Below are 11 crystals that contain cobalt with their Fermi velocity, density of states near the Fermi level and volume per atom, each calculated in Quantum ESPRESSO 7.5 using PBE.

| crystal | structure | mean Fermi velocity (×10⁵ m/s) | DOS within 0.2 eV of the Fermi level (states/eV per atom) | volume per atom (Å³) |
|---|---|---|---|---|
| CoO | rock salt | 1.0 | 1.8 | 9.59 |
| FeCo2Ni | P4mm | 3.4 | 0.8 | 11.11 |
| AlCo2Ni | I4/mmm | 2.3 | 1.2 | 11.43 |
| CoCu3 | P4/mmm | 3.1 | 0.9 | 11.76 |
| Co2NiIr | Pmm2 | 2.7 | 1.0 | 12.00 |
| Co3Mo | P-6m2 | 3.2 | 1.1 | 12.19 |
| CdCo2Si | P4/mmm | 3.2 | 0.6 | 12.77 |
| AlCoIrW | P4mm | 4.4 | 0.4 | 13.41 |
| ZnCoNiSn | P4mm | 4.4 | 0.5 | 13.88 |
| CoMo3 | P4/mmm | 3.5 | 1.1 | 14.63 |
| CoSi | P6_3/mmc | 3.4 | 0.9 | 14.89 |

Of all entries, CoSi has the largest volume per atom, 14.89 Å³, and CoO the smallest, 9.59 Å³. Sorting by Fermi velocity roughly sorts by volume per atom too: the higher the Fermi velocity, the larger the volume per atom, on the whole. Not every pair follows the rule. The Fermi velocity of FeCo2Ni is higher than that of Co2NiIr, 3.4 ×10⁵ m/s against 2.7 ×10⁵ m/s, yet its volume per atom, 11.11 Å³, is smaller than that of Co2NiIr, 12.00 Å³.